MACE calculations at the MACE-MPA-0 level gave the density and mean nearest-neighbour distance of 10 crystals of space group P-62m that contain sulfur shown in the table. The mean atomic mass is not a result of the calculations. It follows directly from the chemical formula.

```
crystal     density (g/cm³)  mean atomic mass (u)  mean nearest-neighbour distance (Å)
Hf3Bi2S3               9.14                131.20                                2.654
Hf3Sb2S3               8.09                109.40                                2.626
Hf3As2S3               8.06                 97.69                                2.582
Hf3P2S3                7.60                 86.70                                2.550
Cr3Ag2TeS6             5.43                 57.64                                2.409
Lu3CuTe2S3             4.79                104.43                                2.474
Sc3CuTe2S3             3.06                 61.09                                2.418
Ba2H3S6N               2.92                 40.34                                1.797
Sc3CuSe2S3             2.78                 50.28                                2.372
K5AgS3                 2.23                 44.39                                2.893
```

Crystals with a higher mean atomic mass mostly also have a higher density. One exception is Lu3CuTe2S3. Its mean atomic mass is higher than that of Hf3P2S3 (104.43 u against 86.70 u), but its density, 4.79 g/cm³, is lower than that of Hf3P2S3, 7.60 g/cm³. Although the atoms of Lu3CuTe2S3 are heavier on average, Lu3CuTe2S3 is less dense than Hf3P2S3. This is because its volume per atom, 36.186 Å³, is larger than that of Hf3P2S3, 18.954 Å³, by a greater factor. The density increases steadily along Hf3P2S3 7.60 g/cm³, Hf3As2S3 8.06 g/cm³, Hf3Sb2S3 8.09 g/cm³, Hf3Bi2S3 9.14 g/cm³, in which a single element is replaced by the heavier members of its group. The 4 crystals that contain hafnium have a mean density of 8.22 g/cm³. For the others, the mean is 3.54 g/cm³. Hf3Bi2S3 has the highest density (9.14 g/cm³) and K5AgS3 the lowest (2.23 g/cm³).